Crystals of space group I4/mmm that contain oxygen: band gap and volume per atom

Each row gives one of 10 crystals of space group I4/mmm that contain oxygen, with the band gap and volume per atom calculated with PBEsol in SIESTA.

| crystal | band gap (eV) | volume per atom (Å³) |
|---|---|---|
| GaO | 1.30 | 14.01 |
| CaLi2Ta2O7 | 2.01 | 11.64 |
| Ba4ZnCu2HgO8 | 0.00 | 17.47 |
| Mg3ZnO4 | 2.52 | 9.56 |
| Sr3V2Br2O5 | 0.00 | 16.37 |
| Cs2CoO2 | 0.00 | 25.22 |
| YBiSbBrO4 | 0.77 | 16.69 |
| Ba2TiO4 | 1.76 | 15.08 |
| Ca2FeCl2O2 | 0.00 | 15.65 |
| Sr2CdFeO4 | 0.00 | 14.07 |

Crystals with a larger volume per atom tend to have a smaller band gap, though not in every case. Compared with Sr2CdFeO4, YBiSbBrO4 has the larger volume per atom (16.69 Å³ against 14.07 Å³) and still the larger band gap (0.77 eV against 0.00 eV). For GaO and Sr2CdFeO4, the volume per atom is close, at 14.01 Å³ and 14.07 Å³. The band gap, at 1.30 eV and 0.00 eV, is not. The calculations do not establish that each of these crystals can be made, and some exist only on paper.